Set: 8 crystals that contain sulfur. Quantities: minimum direct gaps. Source: RPBE calculations in VASP. The input structures had been relaxed with PBEsol first. Mean atomic mass is a property of the formula, not an output of the calculations.

| crystal | structure | minimum direct gap (eV) | mean atomic mass (u) |
|---|---|---|---|
| ZnS | P6_3mc | 2.4 | 48.72 |
| Sr2MgB2S6 | C2/m | 1.8 | 37.59 |
| ZrHfS4 | P-4m2 | 1.0 | 66.33 |
| CdHgS2 | Pmn2_1 | 0.5 | 94.28 |
| Na2SO4 | Fddd | 5.4 | 20.29 |
| Pb6SeS5 | C2/m | 0.4 | 123.54 |
| GeS2 | I-42d | 2.8 | 45.58 |
| Bi2SO2 | I4/mmm | 1.7 | 96.40 |

A higher mean atomic mass usually goes with a smaller minimum direct gap in this table. Not all pairs follow the trend. ZnS has a higher mean atomic mass than Sr2MgB2S6 (48.72 u vs. 37.59 u). Its minimum direct gap is larger, though: 2.4 eV vs. 1.8 eV. Top of the range in minimum direct gap: Na2SO4, 5.4 eV. Bottom: Pb6SeS5, 0.4 eV.